For 17 crystals of two elements, we calculate the Young's modulus and Debye temperature with CHGNet 0.3.0, running the calculations in the chgnet package, and collect the results in the table below.

```
crystal	Young's modulus (GPa)	elastic Debye temperature (K)
MoSi2 (P6_222)	83.02	307
Al2O3 (C2/m)	193.84	719
GeC (zinc blende)	73.25	309
DyAl2 (cubic Laves)	33.37	174
NbSi2 (P6_222)	76.64	302
Rb2Te (antifluorite)	8.47	89
FeNi3 (Cu3Au type)	107.71	321
ZrV (CsCl type)	69.98	251
CaCu5 (P6/mmm)	84.38	297
Rb2S (antifluorite)	12.09	123
SiO2 (P6_222)	91.36	520
NbB2 (P6/mmm)	143.11	438
SnO2 (P4_2/mnm)	147.05	414
Si5Ge3 (Amm2)	21.27	179
Si3N4 (P6_3/m)	239.20	822
SiO2 (P3_221)	88.62	542
PbTe (rock salt)	12.94	78
```

- No crystal here has a Debye temperature above that of Si3N4, 822 K, and none falls below that of PbTe, 78 K.
- Crystals with a higher Debye temperature mostly have a higher Young's modulus as well.
- The trend does not hold for GeC and CaCu5. The Debye temperature of GeC (309 K) exceeds that of CaCu5 (297 K), while the Young's modulus of GeC (73.25 GPa) is lower than the 84.38 GPa of CaCu5.
- The mean Debye temperature reaches 549 K in the 4 crystals that contain oxygen and 284 K in the remaining crystals.